## Calculated Debye temperature, lattice parameter a and bulk modulus of crystals of space group P-6m2 that contain oxygen

Using the unnamed code at the r2SCAN level, I obtained the Debye temperature, lattice parameter a and bulk modulus for 9 crystals of space group P-6m2 that contain oxygen, as tabulated below.

| crystal | elastic Debye temperature (K) | a (Å) | bulk modulus (GPa) |
|---|---|---|---|
| BaSrO2 | 323 | 3.6640 | 82 |
| ScAlBi2O6 | 367 | 3.5845 | 160 |
| LuGaIn2O6 | 406 | 3.4693 | 172 |
| Sc2InCuO4 | 474 | 3.1840 | 138 |
| Ga2InCuO4 | 483 | 2.9790 | 163 |
| ScGaIn2O6 | 501 | 3.3886 | 182 |
| ScAlIn2O6 | 540 | 3.3624 | 186 |
| AlGaIn2O6 | 565 | 3.2871 | 203 |
| Al2InCuO4 | 609 | 2.8757 | 176 |

At the upper end of the bulk modulus values lies AlGaIn2O6 with 203 GPa. At the lower end lies BaSrO2 with 82 GPa. A higher bulk modulus mostly goes along with a higher Debye temperature in this set. Compare ScAlIn2O6 and Al2InCuO4. The bulk modulus of ScAlIn2O6 is higher (186 GPa against 176 GPa), but its Debye temperature is lower (540 K against 609 K), contrary to the tendency.

Some of these crystals exist only on paper, and calculations like mine do not show whether all of them can be made.